Crystals of space group Pm: density of states near the Fermi level and mean nearest-neighbour distance

Given below are density of states near the Fermi level and mean nearest-neighbour distance of 11 crystals of space group Pm, as calculated with LDA using Quantum ESPRESSO.

```
crystal     DOS within 0.2 eV of the Fermi level (states/eV per atom)  mean nearest-neighbour distance (Å)
ZrTiSiGe                                                          0.3                                2.553
Mn3PtIrMo3                                                        1.2                                2.522
ZrHfTa2Si4                                                        0.4                                2.510
Mn3AuIrMo3                                                        1.1                                2.508
ZrHfNi2Si4                                                        0.3                                2.420
ZrTiNi2Si4                                                        0.3                                2.400
NiPt2IrSi4                                                        0.2                                2.359
NiPd2PtSi4                                                        0.3                                2.354
NiPtSiGe                                                          0.3                                2.334
Ta2W3C2N3                                                         0.2                                2.177
V2W3C2N3                                                          0.2                                2.107
```

The largest mean nearest-neighbour distance is found for ZrTiSiGe (2.553 Å), the smallest for V2W3C2N3 (2.107 Å). A tendency is seen: as the density of states near the Fermi level rises, the mean nearest-neighbour distance mostly rises with it. Against this trend, the mean nearest-neighbour distance of Mn3AuIrMo3 (2.508 Å) is smaller than that of ZrTiSiGe (2.553 Å), even though the density of states near the Fermi level of Mn3AuIrMo3 (1.1 states/eV per atom) is higher than that of ZrTiSiGe (0.3 states/eV per atom).